# Effective hole mass, effective electron mass and mean nearest-neighbour distance for crystals of space group Pm

The values in the table are not measured but calculated: effective hole mass, effective electron mass and mean nearest-neighbour distance for 11 crystals of space group Pm, obtained with PBEsol in Quantum ESPRESSO.

| crystal | hole mass (mₑ) | electron mass (mₑ) | mean nearest-neighbour distance (Å) |
|---|---|---|---|
| SiC3N4 | 0.694 | 0.753 | 1.486 |
| Al2GaBN4 | 0.684 | 0.342 | 1.737 |
| Al6GaBN8 | 0.828 | 0.335 | 1.810 |
| ZnAl2GeN4 | 0.696 | 0.233 | 1.871 |
| ZnAl2SnN4 | 0.493 | 0.167 | 1.923 |
| AlGaIn2N4 | 0.289 | 0.103 | 1.964 |
| Al2Ga2AsP3 | 0.221 | 0.352 | 2.371 |
| Ga5InAs3P3 | 0.312 | 0.055 | 2.391 |
| ZnCd3S4 | 0.355 | 0.129 | 2.423 |
| Ca12As3PN4 | 0.293 | 0.361 | 2.500 |
| ZnCd4HgTe6 | 0.098 | 0.036 | 2.755 |

Of the crystals in the table, ZnCd4HgTe6 has the largest mean nearest-neighbour distance, 2.755 Å, and SiC3N4 the smallest, 1.486 Å. On the whole, the mean nearest-neighbour distance decreases as the effective hole mass increases. Check ZnCd3S4 and AlGaIn2N4 for yourself. ZnCd3S4 has the larger effective hole mass (0.355 mₑ, against 0.289 mₑ for AlGaIn2N4), yet its mean nearest-neighbour distance (2.423 Å) is larger than that of AlGaIn2N4 (1.964 Å). With effective hole masses of 0.289 mₑ and 0.293 mₑ, AlGaIn2N4 and Ca12As3PN4 are close in effective hole mass, but their mean nearest-neighbour distances (1.964 Å and 2.500 Å) are not.